# Overview of band gap and effective electron mass in crystals that contain tin

This table collects 16 crystals that contain tin. Their band gap and effective electron mass were calculated with VASP 6.6.1 at the revTPSS level. Structure relaxation was done in an earlier step, using PBE.

```
crystal            band gap (eV)  electron mass (mₑ)
SiGe2SnO8 (P2/m)             1.6                0.23
Mg2SiSnAs4 (C2)              1.1                0.10
Ga2Cd3SnO8 (Cm)              0.4                0.13
Si4GeSn2CO16 (C2)            3.3                0.68
Ge5SnN8 (I-4)                1.1                0.14
Sn4SeS7 (R3m)                1.1                0.43
Ti2SnPb3O9 (Pmm2)            1.9                0.72
Li2SnTeO6 (R3)               1.9                0.44
SnPbCl4 (Pmn2_1)             3.3                0.85
CdSn2O5 (Cmcm)               0.4                0.17
Mg2SiSnN4 (C2)               2.0                0.23
Sn3PO4F3 (R3)                4.0                0.85
SiGe2Sn3N8 (Pm)              0.9                0.18
AlGaCd3SnO8 (Cm)             0.6                0.17
Al2Cd3SnO8 (Cm)              0.7                0.20
ZnSn2O5 (Cmcm)               0.9                0.20
```

On the whole, band gap and effective electron mass rise together here: a larger band gap usually comes with a larger effective electron mass. One exception is Mg2SiSnAs4. Its band gap is larger than that of Al2Cd3SnO8 (1.1 eV against 0.7 eV), yet its effective electron mass is smaller (0.10 mₑ against 0.20 mₑ). The 4 crystals that contain cadmium have a mean effective electron mass of 0.17 mₑ. The others average 0.42 mₑ.